Listed below are 8 films that contain selenium together with their electron affinity and surface energy, each obtained from a PBEsol calculation in VASP 6.6.1.

```
crystal           crystal structure    film  electron affinity (eV)  surface energy (J/m²)
Mg2SeS(11-20)                  R-3m   3.8 Å                     3.5                   0.65
Mg5Se2S3(010)                    Cm   8.2 Å                     3.3                   0.56
Sn2Pb3Te4Se(100)               I4mm   6.7 Å                     4.2                   0.44
MgHg2SeS2(11-20)               P3m1   6.3 Å                     4.3                   0.35
Ge4SnTe3Se2(010)                 Cm   4.1 Å                     4.0                   0.27
ZnCdHgSe3(11-20)               P3m1   8.4 Å                     4.4                   0.25
HgSe(110)               zinc blende  17.4 Å                     5.2                   0.20
Ga2Se3(0001)                   R-3c   8.8 Å                     5.4                  -0.01
```

There is a general tendency for the surface energy to be lower where the electron affinity is larger, although the pattern is not strict. Mg2SeS(11-20) and Mg5Se2S3(010) illustrate an exception: the electron affinity of Mg2SeS(11-20) (3.5 eV) is larger than that of Mg5Se2S3(010) (3.3 eV), but the surface energy of Mg2SeS(11-20) (0.65 J/m²) is higher than that of Mg5Se2S3(010) (0.56 J/m²).